For 12 crystals of four elements, we calculated the formation energies. The calculations used PBE and were carried out in Quantum ESPRESSO. The mean atomic mass is not a computed result. It follows directly from each formula.

```
crystal,formation energy (eV/atom),mean atomic mass (u)
FeCoCuPb (F-43m),0.42,96.4
ZnGaHgBi2 (P2/m),0.16,150.7
ZrHfWMo3 (R3m),-0.16,123.6
In4SbAs2P (R3m),-0.18,95.2
GaIn5Sb2As4 (Pm),-0.20,98.9
Hf2V2Si3Ge (Pm),-0.48,77.0
Ti2NbVSi8 (C222),-0.53,38.7
FeRuSb2O6 (C2/m),-0.84,49.6
Li3PSeS3 (Cm),-0.90,28.4
BaAl2PbO6 (R32),-2.14,49.4
ScAl2GaO6 (P2_1/c),-2.64,26.5
SrTi2PbO6 (Pmm2),-2.74,48.7
```

The formation energy is highest for FeCoCuPb (0.42 eV/atom) and lowest for SrTi2PbO6 (-2.74 eV/atom). There is a clear tendency here. The formation energy is usually higher when the mean atomic mass is higher. The tendency does not hold for ZrHfWMo3 and FeCoCuPb. Of the two, ZrHfWMo3 has the higher mean atomic mass, at 123.6 u compared with 96.4 u. But its formation energy of -0.16 eV/atom is lower than the 0.42 eV/atom of FeCoCuPb. Crystals that contain oxygen number 4 here. They have a mean formation energy of -2.09 eV/atom, while the others have one of -0.23 eV/atom.